### Point defects in crystals that contain germanium, calculated defect formation energy and maximum gap near the Fermi level

The table lists the defect formation energy and maximum gap near the Fermi level of 12 point defects in crystals that contain germanium, calculated with PBEsol in CP2K.

| crystal | crystal structure | defect | defect formation energy (eV) | max. gap near the Fermi level (eV) |
|---|---|---|---|---|
| Si3Ge2Sn | Imm2 | Si-on-Sn antisite, cell of 30 atoms | −0.36 | 0.27 |
| Ge3TeSeS | Cm | S-on-Se antisite, cell of 24 atoms | −0.08 | 0.31 |
| SiGeSn2O8 | Pm | O vacancy (site 2 of 8), cell of 47 atoms | 4.48 | 1.04 |
| SiGe2Sn3N8 | Pm | Sn interstitial, cell of 29 atoms | 2.29 | 1.14 |
| GeC3 | P-4m2 | Li interstitial, cell of 33 atoms | 3.92 | 1.37 |
| CsRbGe2Br6 | Pm | Ge interstitial, cell of 31 atoms | 1.38 | 1.76 |
| ScNbGe2O8 | I-4 | O vacancy (site 2 of 2), cell of 23 atoms | 3.28 | 1.94 |
| Hf3GeO8 | C2 | O vacancy (site 2 of 4), cell of 23 atoms | 6.31 | 2.56 |
| Hf2SiGeO8 | I-4 | O vacancy (next to 1 Ge), cell of 23 atoms | 3.77 | 3.16 |
| Si3Ge3N8 | P-6 | Ge-on-Si antisite, cell of 28 atoms | 2.70 | 3.37 |
| Si3GeO8 | P1 | Ge-on-Si antisite (site 2 of 3), cell of 24 atoms | 3.82 | 4.33 |
| SiGeO4 | C222_1 | Si-on-Ge antisite, cell of 24 atoms | −3.46 | 4.45 |

At 6.31 eV, the defect formation energy of the O vacancy in Hf3GeO8 is the highest in the set. That of the Si-on-Ge antisite in SiGeO4, −3.46 eV, is the lowest. The defect formation energy and the maximum gap near the Fermi level show no clear relation in this table.